For 11 crystals that contain scandium, the minimum direct gaps given below were calculated with LDA using CP2K. Structural relaxation preceded the calculations and was done with PBEsol. The mean atomic mass follows directly from the composition and is not a result of the calculations.

| crystal | structure | minimum direct gap (eV) | mean atomic mass (u) |
|---|---|---|---|
| LaSc3B4O12 | R32 | 4.433 | 25.45 |
| ScAl2GaN4 | P3m1 | 2.868 | 28.08 |
| Sc2GaBN4 | P3m1 | 2.338 | 28.31 |
| ScAlGaN3 | P3m1 | 1.905 | 30.61 |
| CuScO2 | P6_3/mmc | 2.307 | 35.12 |
| ScGaN2 | P-3m1 | 0.851 | 35.67 |
| Sc2AlInN4 | Cm | 1.504 | 35.97 |
| ScAlInN3 | Imm2 | 2.022 | 38.13 |
| Sc3In2N5 | R-3m | 1.094 | 43.45 |
| ScInN2 | I4_1/amd | 1.732 | 46.95 |
| ScAgSe2 | P-3m1 | 0.907 | 77.69 |

The largest minimum direct gap, 4.433 eV, belongs to LaSc3B4O12, the smallest, 0.851 eV, to ScGaN2. Mean atomic mass and minimum direct gap tend to move in opposite directions, a higher mean atomic mass mostly going with a smaller minimum direct gap. ScInN2 departs from this: its mean atomic mass is higher than that of ScGaN2 (46.95 u against 35.67 u), yet its minimum direct gap is larger (1.732 eV against 0.851 eV).